## Crystals that contain lanthanum: effective hole mass and mean nearest-neighbour distance

This table lists the effective hole mass and mean nearest-neighbour distance of 10 crystals that contain lanthanum, as calculated with PBE in VASP 6.6.1.

| crystal | hole mass (mₑ) | mean nearest-neighbour distance (Å) |
|---|---|---|
| Rb2LaLuS4 (C2/m) | 0.67 | 2.9050 |
| LaAl2BiO6 (P4_2/mcm) | 1.16 | 2.0370 |
| LaLuO3 (cubic perovskite) | 0.68 | 2.2865 |
| SrLaTlWO6 (F-43m) | 0.99 | 2.2093 |
| KLaZr2O6 (I-42m) | 1.36 | 2.2157 |
| La2LuAlO6 (Pm) | 2.70 | 2.0332 |
| La2LuScO6 (P3m1) | 2.22 | 2.2469 |
| NaCaLaI6 (P312) | 0.87 | 3.1894 |
| LaAl2BiO6 (P-3m1) | 2.00 | 1.9773 |
| LaScAlBiO6 (R3) | 3.24 | 2.0514 |

The table shows a tendency for a larger mean nearest-neighbour distance to go along with a smaller effective hole mass. Compared with LaAl2BiO6 (P4_2/mcm), La2LuScO6 has the larger mean nearest-neighbour distance (2.2469 Å against 2.0370 Å), yet its effective hole mass, at 2.22 mₑ against 1.16 mₑ, is larger.